Comparing mean nearest-neighbour distance and band gap across crystals that contain lanthanum

The table lists the mean nearest-neighbour distance and band gap of 9 crystals that contain lanthanum. All values were calculated with HSE06 in VASP.

| crystal | structure | mean nearest-neighbour distance (Å) | band gap (eV) |
|---|---|---|---|
| LaAlSe3 | R-3c | 2.620 | 1.311 |
| LaAuSe2 | Pnnm | 2.589 | 2.310 |
| LaAlS3 | R-3c | 2.483 | 2.206 |
| LaYO3 | cubic perovskite | 2.317 | 3.466 |
| LaGaO3 | R-3c | 2.064 | 5.488 |
| La2ScAlO6 | R-3 | 2.029 | 6.195 |
| LaTaO4 | Cmc2_1 | 2.020 | 4.967 |
| LaAlO3 | R-3c | 2.019 | 5.501 |
| LaAlCu2O4 | C2/m | 1.902 | 2.636 |

The largest band gap belongs to La2ScAlO6, with 6.195 eV. The smallest band gap belongs to LaAlSe3, with 1.311 eV. The mean nearest-neighbour distance and the band gap tend to move in opposite directions. A crystal with a larger mean nearest-neighbour distance usually has a smaller band gap. The trend does not hold for LaGaO3 and LaAlCu2O4. LaGaO3 has a mean nearest-neighbour distance of 2.064 Å and LaAlCu2O4 one of 1.902 Å. Still, the band gap of LaGaO3 is larger: 5.488 eV against 2.636 eV. The 6 crystals that contain oxygen have a mean band gap of 4.709 eV. For the rest, the mean is 1.942 eV.